We have now calculated the band gap and effective hole mass for 6 crystals of space group Amm2, using PW91 in GPAW, and the results are collected in the table. The crystal structures were relaxed beforehand with PBEsol. The mean atomic mass is given by the formula of each crystal and is not an output of the calculations.

| crystal | mean atomic mass (u) | band gap (eV) | hole mass (mₑ) |
|---|---|---|---|
| Al2GaInSbAs3 | 73.13 | 0.494 | 0.119 |
| Al2In2SbP3 | 62.29 | 0.568 | 0.190 |
| GaB3P4 | 28.26 | 0.396 | 0.257 |
| CaZnCd2O4 | 49.28 | 0.611 | 0.462 |
| HfTiPb2O6 | 73.68 | 2.280 | 0.547 |
| TaSbO5 | 54.67 | 1.301 | 2.001 |

- As a rough rule here, the larger the band gap, the larger the effective hole mass.
- The trend does not hold for Al2GaInSbAs3 compared with GaB3P4. With 0.494 eV against 0.396 eV, Al2GaInSbAs3 has the larger band gap, but its effective hole mass of 0.119 mₑ is smaller than that of GaB3P4, which is 0.257 mₑ.
- At the top end of the band gap column is HfTiPb2O6 (2.280 eV), and at the bottom end is GaB3P4 (0.396 eV).
- Splitting the table, we find a mean band gap of 1.397 eV for the 3 crystals that contain oxygen and 0.486 eV for the others.

With PW91, calculated band gaps tend to come out smaller than measured ones. As a caveat, this kind of calculation does not show which of these crystals can be made, and some exist only on paper.